### Calculated effective electron mass, band gap and effective hole mass for crystals of three elements

This table covers 14 crystals of three elements. It shows effective electron mass, band gap and effective hole mass. These were computed with GLLB-SC, using GPAW. The crystal structures were relaxed beforehand with PBE. Unlike the other columns, the mean atomic mass is not computed. The formula gives it.

```
crystal           electron mass (mₑ)  mean atomic mass (u)  band gap (eV)  hole mass (mₑ)
Ga2CS (R3m)                    0.146                  45.9          1.781           0.287
Al5GaN6 (P3m1)                 0.315                  24.1          5.227           0.808
InPS4 (I-4)                    0.477                  45.7          4.043           1.007
Mg3Se2S (P3m1)                 0.260                  43.8          4.999           0.718
ZrHfSe4 (P-4m2)                0.488                  97.6          1.044           0.353
Al2InN3 (Cm)                   0.241                  35.1          2.884           0.750
Si5Ge6Sn (P-4m2)               0.297                  57.9          0.593           0.126
BaClF (P4/nmm)                 0.578                  63.9          9.567           1.804
Al2GaAs3 (P3m1)                0.093                  58.1          1.679           0.197
Tl3SbTe3 (R3m)                 0.223                 159.7          1.315           0.814
PbClF (P4/nmm)                 0.516                  87.2          6.011           1.058
CdPbSe2 (R3m)                  0.300                 119.4          2.069           0.706
Al7GaN8 (P3m1)                 0.341                  23.2          5.301           0.970
SrHBr (P4/nmm)                 0.547                  56.2          6.941           0.915
```

Band gap and effective hole mass tend to go together. Where the band gap is larger, the effective hole mass is usually larger too. The tendency does not hold for Mg3Se2S and Tl3SbTe3. The band gap is 4.999 eV for Mg3Se2S and 1.315 eV for Tl3SbTe3. The effective hole mass is 0.718 mₑ for Mg3Se2S and 0.814 mₑ for Tl3SbTe3, so smaller for Mg3Se2S. The largest band gap in the table belongs to BaClF. The smallest belongs to Si5Ge6Sn.